## Computed density of states near the Fermi level, shear modulus and longitudinal speed of sound for a set of crystals that contain niobium

For 9 crystals that contain niobium, the density of states near the Fermi level, shear modulus and longitudinal speed of sound were calculated with WC using SIESTA 5.4.2, and the results are given below.

```
crystal         structure  DOS within 0.2 eV of the Fermi level (states/eV per atom)  shear modulus (GPa)  longitudinal speed of sound (km/s)
ScNbB4             P6/mmm                                                        0.2                  244                                10.4
Ti3NbN4             Pm-3m                                                        0.4                  202                                 9.6
NbSi2              I4/mmm                                                        0.3                  136                                 8.0
BaNbO3   cubic perovskite                                                        0.2                  103                                 6.9
NbN             rock salt                                                        0.4                  132                                 7.8
NbC             rock salt                                                        0.4                  213                                 8.8
Li2NbF6             P-31m                                                        1.5                   34                                 5.3
NbZn3          Cu3Au type                                                        0.3                   86                                 5.6
NbH2             fluorite                                                        0.3                   85                                 6.7
```

Of all entries, ScNbB4 has the highest longitudinal speed of sound, at 10.4 km/s, and Li2NbF6 the lowest, at 5.3 km/s. In general, a higher shear modulus goes with a higher longitudinal speed of sound in this table, although the relation does not hold for every pair. An exception to this tendency is NbC: its shear modulus is higher than that of Ti3NbN4 (213 GPa against 202 GPa), yet its longitudinal speed of sound is lower (8.8 km/s against 9.6 km/s).